The surface energy, work function and mean nearest-neighbour distance of films with (10-10) faces from calculation

We calculated the surface energy, work function and mean nearest-neighbour distance of 9 films with (10-10) faces with PBE in Quantum ESPRESSO 7.5 and list the results below.

```
crystal        crystal structure    film  surface energy (J/m²)  work function (eV)  mean nearest-neighbour distance (Å)
Au(10-10)                    hcp  15.1 Å                   0.71                 5.2                                 2.85
Ru(10-10)                    hcp  14.1 Å                   3.02                 4.8                                 2.64
TaN(10-10)             NiAs type   5.1 Å                   2.06                 4.4                                 2.14
AlAg(10-10)                P-3m1  10.3 Å                   0.73                 4.3                                 2.73
ZrGe(10-10)            NiAs type   6.6 Å                   1.14                 4.2                                 2.72
Al(10-10)               P6_3/mmc   7.4 Å                   0.84                 4.1                                 2.84
YAl2N3(10-10)              P-3m1  10.8 Å                   2.37                 3.7                                 1.96
ZrAlN2(10-10)              P-3m1  10.4 Å                   1.59                 3.3                                 2.06
ScGaN2(10-10)               R-3m   4.5 Å                   2.02                 3.0                                 1.94
```

Among these crystals, the mean nearest-neighbour distance is largest for Au(10-10) (2.85 Å) and smallest for ScGaN2(10-10) (1.94 Å). Ordered by surface energy, the crystals fall roughly into the reverse order of mean nearest-neighbour distance. Compared with ScGaN2(10-10), Ru(10-10) has a higher surface energy (3.02 J/m² against 2.02 J/m²) but a larger mean nearest-neighbour distance (2.64 Å against 1.94 Å), contrary to the trend.